The following table gathers calculated mean nearest-neighbour distance, density and minimum direct gap for 13 crystals that contain hafnium. The calculations were performed in the unnamed plane-wave code at the r2SCAN level. The column giving the mean atomic mass is derived from the formula, not from the calculations.

```
crystal       structure  mean nearest-neighbour distance (Å)  density (g/cm³)  minimum direct gap (eV)  mean atomic mass (u)
HfMoO5             I4mm                                 1.86            4.406                      1.3                    51
Hf2NbAlO8           I-4                                 1.89            7.955                      3.7                    50
HfTiO4               Cm                                 1.91            6.050                      3.6                    48
HfTiO4       P2_12_12_1                                 1.96            6.772                      3.0                    48
HfTiO4             C2/m                                 1.96            6.336                      3.4                    48
MgSc2HfO6         P-3m1                                 2.03            5.309                      3.9                    39
MgHfIn2O6         P-3m1                                 2.09            6.926                      1.9                    53
HfTiPb2O6         Fm-3m                                 2.15            9.345                      3.0                    74
Hf3TiO8          P4/mmm                                 2.16            9.453                      1.8                    59
HfC                P3m1                                 2.16           10.058                      1.1                    95
SrHfO3             Pnma                                 2.17            7.641                      4.8                    63
HfNF       half-Heusler                                 2.23           10.330                      4.6                    70
HfSiSe4        I4_1/amd                                 2.35            5.886                      1.3                    87
```

There is a general tendency for the mean atomic mass to be higher in those crystals whose mean nearest-neighbour distance is larger. Compare MgSc2HfO6 with HfMoO5: the mean nearest-neighbour distance is larger for MgSc2HfO6 (2.03 Å, against 1.86 Å), whereas the mean atomic mass is lower (39 u, against 51 u). The mean nearest-neighbour distance ranges from 1.86 Å for HfMoO5 to 2.35 Å for HfSiSe4. A similar mean nearest-neighbour distance does not guarantee a similar mean atomic mass: HfC (2.16 Å) and SrHfO3 (2.17 Å) have mean atomic masses of 95 u and 63 u respectively.